**Density, formation energy and volume per atom for a set of crystals that contain copper**

The table below lists the density, formation energy and volume per atom of 13 crystals that contain copper, calculated with r2SCAN in the unnamed code.

```json
[
  {"crystal": "Al3CuPtRh", "structure": "P4mm", "density (g/cm³)": 9.05, "formation energy (eV/atom)": -0.799, "volume per atom (Å³)": 13.54},
  {"crystal": "YSc2Cu3O6", "structure": "C2/m", "density (g/cm³)": 4.76, "formation energy (eV/atom)": -2.589, "volume per atom (Å³)": 13.54},
  {"crystal": "AlCu5Hg2", "structure": "I4/mmm", "density (g/cm³)": 10.96, "formation energy (eV/atom)": 0.027, "volume per atom (Å³)": 14.13},
  {"crystal": "AlGaCu10Hg4", "structure": "Cmmm", "density (g/cm³)": 11.24, "formation energy (eV/atom)": 0.045, "volume per atom (Å³)": 14.16},
  {"crystal": "LuCuO2", "structure": "R-3m", "density (g/cm³)": 7.76, "formation energy (eV/atom)": -2.580, "volume per atom (Å³)": 14.47},
  {"crystal": "CoCuAuSn", "structure": "Pmmm", "density (g/cm³)": 12.30, "formation energy (eV/atom)": 0.171, "volume per atom (Å³)": 14.79},
  {"crystal": "Ti2CuMo", "structure": "Heusler", "density (g/cm³)": 7.13, "formation energy (eV/atom)": -0.124, "volume per atom (Å³)": 14.87},
  {"crystal": "InCuPd2", "structure": "P4/mmm", "density (g/cm³)": 10.65, "formation energy (eV/atom)": -0.430, "volume per atom (Å³)": 15.24},
  {"crystal": "Cu2Sn", "structure": "cubic Laves", "density (g/cm³)": 8.88, "formation energy (eV/atom)": 0.109, "volume per atom (Å³)": 15.32},
  {"crystal": "Cd4Cu4AsP3", "structure": "P-43m", "density (g/cm³)": 6.60, "formation energy (eV/atom)": 0.036, "volume per atom (Å³)": 18.27},
  {"crystal": "NaCu4Sb2", "structure": "R-3m", "density (g/cm³)": 6.55, "formation energy (eV/atom)": -0.123, "volume per atom (Å³)": 18.85},
  {"crystal": "LiCuBrCl", "structure": "P3m1", "density (g/cm³)": 3.59, "formation energy (eV/atom)": -1.187, "volume per atom (Å³)": 21.51},
  {"crystal": "CuAu5Sn6", "structure": "P-3m1", "density (g/cm³)": 10.98, "formation energy (eV/atom)": -0.120, "volume per atom (Å³)": 22.20}
]
```

The volume per atom is almost the same for CoCuAuSn and Ti2CuMo, 14.79 Å³ and 14.87 Å³, while the density differs clearly, 12.30 g/cm³ against 7.13 g/cm³. I don't see a clear connection between the volume per atom and the density in these results. In g/cm³, the density is 1.6605 times the mean atomic mass in u, divided by the volume per atom in Å³. For the 3 crystals that contain aluminium, the average volume per atom is 13.94 Å³. For all the others it is 16.91 Å³. One limitation is that calculations of this kind can't tell whether all these crystals can be made. Some of them have only been described on paper.